## Crystals that contain oxygen: minimum optical phonon frequency, maximum zone-centre phonon frequency without LO shift and mean nearest-neighbour distance

Listed here are minimum optical phonon frequency, maximum zone-centre phonon frequency without LO shift and mean nearest-neighbour distance for 7 crystals that contain oxygen. They were obtained from calculations with SevenNet at the SevenNet-l3i5 level. Mean atomic masses follow from the formula of each crystal and are not results of the calculations.

| crystal | structure | mean atomic mass (u) | min. optical phonon at Γ (cm⁻¹) | max. phonon at Γ, no LO shift (cm⁻¹) | mean nearest-neighbour distance (Å) |
|---|---|---|---|---|---|
| BeAg4O6 | R-3m | 48.8 | -294.13 | 544.4 | 2.00 |
| ZrTiGe2O6 | Pmm2 | 38.0 | -189.75 | 768.8 | 1.91 |
| Hf2Ti3O10 | R-3m | 44.0 | -130.68 | 649.1 | 2.08 |
| Mg2ZnCuO4 | R3m | 30.2 | -125.16 | 564.1 | 2.13 |
| Mg6FeNiO8 | Fm-3m | 24.3 | -118.86 | 500.7 | 2.12 |
| CsClO4 | F-43m | 38.7 | 27.81 | 1002.1 | 1.79 |
| Ba3ZrNb2O9 | P4/mmm | 55.5 | 64.62 | 518.5 | 2.25 |

In general, the maximum zone-centre phonon frequency without LO shift is lower where the mean nearest-neighbour distance is larger. The relation is a tendency, not a rule. A counterexample is Hf2Ti3O10 against BeAg4O6: its mean nearest-neighbour distance is larger (2.08 Å against 2.00 Å), but its maximum zone-centre phonon frequency without LO shift of 649.1 cm⁻¹ is higher than the 544.4 cm⁻¹ of BeAg4O6. Of the crystals listed, Ba3ZrNb2O9 has the largest mean nearest-neighbour distance, at 2.25 Å, and CsClO4 the smallest, at 1.79 Å. Phonon frequencies are tabulated with imaginary values given a negative sign. Where a negative frequency appears, the structure is not stable in the form considered.